Calculations with PBEsol, run in FLEUR, provide the band gaps of the 10 crystals of four elements in the table below. r2SCAN provides the relaxed crystal structures that these calculations start from. The calculations do not produce the mean atomic mass. It follows from the formula.

| crystal | mean atomic mass (u) | band gap (eV) |
|---|---|---|
| LuYAl2O6 (R3) | 41.4 | 4.058 |
| Al2CuAgS4 (I-42m) | 44.2 | 1.261 |
| ZrTiSn2O6 (P4/mmm) | 47.3 | 1.522 |
| ZrTi3Si3Ge (Pm) | 49.0 | 0.000 |
| BaSrZr2O6 (Imm2) | 50.3 | 3.436 |
| LaZrNO2 (I2_12_12_1) | 55.2 | 2.181 |
| TaNb2VN4 (Pmm2) | 59.2 | 0.000 |
| Ti3CoPd2Ge3 (Amm2) | 70.4 | 0.000 |
| TaWCN (P-6m2) | 97.7 | 0.000 |
| AlRhRuW (P4mm) | 103.7 | 0.000 |

Splitting the table, we find a mean band gap of 2.799 eV for the 4 crystals that contain oxygen and of 0.210 eV for all others. Crystals with a higher mean atomic mass mostly have a smaller band gap. BaSrZr2O6 runs against this tendency: its mean atomic mass is higher than that of Al2CuAgS4 (50.3 u against 44.2 u), yet its band gap is larger (3.436 eV against 1.261 eV).